**Crystals of two elements, calculated Fermi velocity and longitudinal speed of sound**

For 10 crystals of two elements, the table lists Fermi velocity and longitudinal speed of sound as calculated at the PBEsol level in the unnamed code.

\begin{tabular}{lrrr}
\hline
crystal & structure & mean Fermi velocity (×10⁵ m/s) & longitudinal speed of sound (km/s) \\
\hline
ThAl & Cmcm & 3.5 & 3.8 \\
TiAl3 & Pmm2 & 4.4 & 7.6 \\
TiMo3 & P2/m & 4.7 & 6.2 \\
LaSb & rock salt & 5.1 & 3.9 \\
HfC & rock salt & 6.0 & 6.2 \\
RuMo & P4/mmm & 6.0 & 6.5 \\
ZnTe & rock salt & 6.4 & 3.7 \\
YSe & rock salt & 8.5 & 4.7 \\
Mg3Cd & Cu3Au type & 10.6 & 4.3 \\
Al3Cu & Cu3Au type & 12.0 & 6.1 \\
\hline
\end{tabular}

There is no evident tendency linking longitudinal speed of sound and Fermi velocity among these entries. With longitudinal speed of sound values of 6.2 km/s and 6.1 km/s, TiMo3 and Al3Cu are almost equal in this respect, yet their Fermi velocity differs clearly: 4.7 ×10⁵ m/s against 12.0 ×10⁵ m/s.